The outward shift of the neighbours, defect formation energy, density of states near the Fermi level and maximum shift of a host atom of point defects in crystals that contain copper

For 11 point defects in crystals that contain copper we list here the outward shift of the neighbours, defect formation energy, density of states near the Fermi level and maximum shift of a host atom, which were obtained from calculations with PBEsol, carried out in the unnamed plane-wave code.

```
crystal	crystal structure	defect	mean outward shift of neighbours (Å)	defect formation energy (eV)	DOS within 0.4 eV of the Fermi level (states/eV per atom)	max. shift of a host atom (Å)
In5CuSe8	F-43m	Cu-on-Se antisite (next to 1 Cu and 3 In), cell of 28 atoms	0.006	2.89	0.191	0.293
MgAl2Cu	Cmcm	Mg vacancy, cell of 31 atoms	-0.025	1.53	0.293	0.064
Al4CoCu2Ir	Cmm2	Co-on-Al antisite (site 2 of 3), cell of 32 atoms	-0.012	2.09	0.300	0.064
Cu2SiTe3	Imm2	Cu-on-Si antisite, cell of 30 atoms	-0.041	-0.04	0.330	0.079
Al3Cu2	C2/m	Cu vacancy, cell of 34 atoms	-0.018	0.87	0.336	0.159
LaCu7O12	Im-3	La-on-Cu antisite (6-fold site), cell of 40 atoms	0.262	-4.27	0.354	0.273
Cu3AsS4	P-43m	S vacancy, cell of 31 atoms	0.407	1.05	0.363	0.619
CuPd2Sn	P4/mmm	Cu vacancy, cell of 31 atoms	-0.011	0.45	0.371	0.091
CuRh2Se4	spinel	Se vacancy, cell of 27 atoms	0.143	2.24	0.427	0.469
Cu6SnO8	Fm-3m	Cu vacancy, cell of 29 atoms	0.179	1.41	0.428	0.181
FeCuSe2	P-42m	Fe vacancy, cell of 31 atoms	-0.051	1.32	0.492	0.072
```

In this table the maximum shift of a host atom does not follow the density of states near the Fermi level in any evident manner. The Se vacancy in CuRh2Se4, with a density of states near the Fermi level of 0.427 states/eV per atom, and the Cu vacancy in Cu6SnO8, with 0.428 states/eV per atom, are hardly to be told apart by this measure, but their maximum shifts of a host atom, 0.469 Å and 0.181 Å, are clearly different. Of the crystals listed, the Fe vacancy in FeCuSe2 has the highest density of states near the Fermi level, 0.492 states/eV per atom, and the Cu-on-Se antisite in In5CuSe8 the lowest, at 0.191 states/eV per atom. Throughout, the defects carry no charge, and their energies are referred to the pure elements as the source and sink of atoms.